# Computed elastic constant C11, elastic constant C33 and minimum optical phonon frequency for crystals that contain silver

Calculated values of the elastic constant C11, elastic constant C33 and minimum optical phonon frequency for 8 crystals that contain silver are summarized below. The calculations used PBEsol as implemented in GPAW.

| crystal | structure | C11 (GPa) | C33 (GPa) | min. optical phonon at Γ (cm⁻¹) |
|---|---|---|---|---|
| InAg2Au | P-3m1 | 127 | 162.32 | 48.07 |
| Ag2PbS2 | P-3m1 | 100 | 98.64 | 49.27 |
| CoAg | P4/nmm | 238 | 186.15 | 93.73 |
| CuAgSn | I4/mmm | 123 | 166.67 | 66.28 |
| KAgMo2C2 | P-6m2 | 184 | 214.49 | 58.93 |
| AgGaS2 | I-42d | 94 | 86.87 | 33.24 |
| Li2Ag | P6/mmm | 55 | 111.47 | -87.11 |
| Ag3IBr2 | I4/mmm | 65 | 86.60 | 24.22 |

- The minimum optical phonon frequency ranges from -87.11 cm⁻¹ for Li2Ag to 93.73 cm⁻¹ for CoAg.
- As a rule, though not without exceptions, the crystals with the higher elastic constants C11 also show the higher minimum optical phonon frequencies.
- Compared with Ag2PbS2, InAg2Au has a higher elastic constant C11 (127 GPa versus 100 GPa) but a minimum optical phonon frequency that is lower (48.07 cm⁻¹ versus 49.27 cm⁻¹), contrary to the general tendency.

Negative entries in the table of phonon frequencies correspond to imaginary frequencies. Their presence shows that the structure, as given, is not stable.